## Calculated effective electron mass and band gap of crystals with the zinc-blende structure

This table collects 11 crystals with the zinc-blende structure together with their effective electron mass and band gap. The values come from calculations with PBE, run in FLEUR MaX-R8.1. Keep in mind that the structures were first relaxed with PBEsol, and only then were the values calculated with another method.

<table>
<tr><th>crystal</th><th>electron mass (mₑ)</th><th>band gap (eV)</th></tr>
<tr><td>AlN</td><td>0.373</td><td>3.3</td></tr>
<tr><td>BeTe</td><td>0.356</td><td>2.0</td></tr>
<tr><td>AlP</td><td>0.329</td><td>1.6</td></tr>
<tr><td>AlAs</td><td>0.318</td><td>1.5</td></tr>
<tr><td>BP</td><td>0.312</td><td>1.2</td></tr>
<tr><td>BAs</td><td>0.295</td><td>1.2</td></tr>
<tr><td>SiC</td><td>0.293</td><td>1.4</td></tr>
<tr><td>SiGe</td><td>0.268</td><td>0.6</td></tr>
<tr><td>ZnSe</td><td>0.101</td><td>1.4</td></tr>
<tr><td>ZnTe</td><td>0.090</td><td>1.3</td></tr>
<tr><td>CdSe</td><td>0.060</td><td>0.6</td></tr>
</table>

- Of all the crystals in the table, AlN has the largest effective electron mass, 0.373 mₑ, and CdSe has the smallest, 0.060 mₑ.
- Crystals with a larger effective electron mass mostly have a larger band gap as well.
- Here is one case that does not fit: the effective electron mass is 0.312 mₑ for BP and 0.101 mₑ for ZnSe, while the band gap is 1.2 eV for BP and 1.4 eV for ZnSe, so BP has the smaller band gap of the two.
- For AlN 0.373 mₑ, AlP 0.329 mₑ, AlAs 0.318 mₑ, where one element moves down its group and the rest stays the same, the effective electron mass drops from each crystal to the next.